Here are the entropy at 298 K, bulk modulus, linear thermal expansion coefficient at 300 K and Poisson's ratio I calculated for 12 crystals of space group P4/mmm, using PBEsol as implemented in VASP.

| crystal | entropy at 298 K (J/(K·mol of atoms)) | bulk modulus (GPa) | linear thermal expansion at 300 K (×10⁻⁶/K) | Poisson's ratio |
|---|---|---|---|---|
| NiCu2Hg | 36.76 | 157.0 | 15 | 0.335 |
| Cd3SnTe4 | 50.20 | 54.2 | 21 | 0.306 |
| K4SeS | 41.93 | 18.7 | 27 | 0.286 |
| RbKCl2 | 45.03 | 17.6 | 38 | 0.280 |
| CaPb | 47.25 | 38.0 | 24 | 0.277 |
| La2PSe | 35.91 | 79.7 | 10 | 0.265 |
| La2SbP | 39.21 | 65.5 | 11 | 0.261 |
| Na4SeS | 34.33 | 27.9 | 26 | 0.249 |
| SrCaS2 | 31.46 | 56.9 | 14 | 0.230 |
| Mg4GePb | 34.19 | 45.5 | 17 | 0.218 |
| ScHfN2 | 17.42 | 257.3 | 6 | 0.203 |
| Sr2CaSbN | 36.43 | 53.5 | 13 | 0.179 |

The highest Poisson's ratio belongs to NiCu2Hg and the lowest Poisson's ratio belongs to Sr2CaSbN, with values of 0.335 and 0.179. The entropy at 298 K and the Poisson's ratio broadly go together here, so that a higher entropy at 298 K usually comes with a higher Poisson's ratio.

CaPb and NiCu2Hg go against the trend. With an entropy at 298 K of 47.25 J/(K·mol of atoms), CaPb lies above NiCu2Hg at 36.76 J/(K·mol of atoms), while its Poisson's ratio is lower, at 0.277 against 0.335. A further case is Sr2CaSbN set against SrCaS2. Even though the entropy at 298 K of Sr2CaSbN (36.43 J/(K·mol of atoms)) is higher than that of SrCaS2 (31.46 J/(K·mol of atoms)), its Poisson's ratio is lower, at 0.179 compared with 0.230 for SrCaS2.